For this table we took 12 crystals of space group R-3m and ran r2SCAN calculations in the unnamed code to get their mean nearest-neighbour distance, density and Fermi velocity. Mean atomic mass was taken straight from the formula rather than from the calculations.

```
crystal,mean nearest-neighbour distance (Å),density (g/cm³),mean atomic mass (u),mean Fermi velocity (×10⁵ m/s)
PtRh,2.736,17.04,149.0,4.398
RuMo,2.742,11.22,98.5,5.857
AlInBi2,3.001,8.17,139.9,8.590
TlCuO2,1.929,8.16,75.0,1.889
InCu2N,2.253,7.87,64.0,5.772
Nb2SiC,2.328,6.60,56.5,4.684
CoNiO2,1.829,6.60,37.4,4.104
V2CN,2.041,6.04,32.0,3.953
AlNi,2.486,5.83,42.8,6.633
Ga2AsP,2.584,5.71,61.3,8.052
Zr2AlN,2.448,5.65,55.9,4.944
Al2AsP,2.555,3.88,40.0,6.886
```

AlInBi2 stood out with the highest Fermi velocity of the set, 8.590 ×10⁵ m/s, and TlCuO2 with the lowest Fermi velocity, 1.889 ×10⁵ m/s. When we lined up Fermi velocity against mean nearest-neighbour distance, the crystals with a higher Fermi velocity mostly had a larger mean nearest-neighbour distance too, though not in every case. One exception was InCu2N against PtRh. InCu2N had the higher Fermi velocity (5.772 ×10⁵ m/s against 4.398 ×10⁵ m/s), yet its mean nearest-neighbour distance was smaller, 2.253 Å against 2.736 Å. Ga2AsP and RuMo broke the pattern too: Ga2AsP had the higher Fermi velocity, 8.052 ×10⁵ m/s against 5.857 ×10⁵ m/s, yet its mean nearest-neighbour distance was smaller, 2.584 Å against 2.742 Å.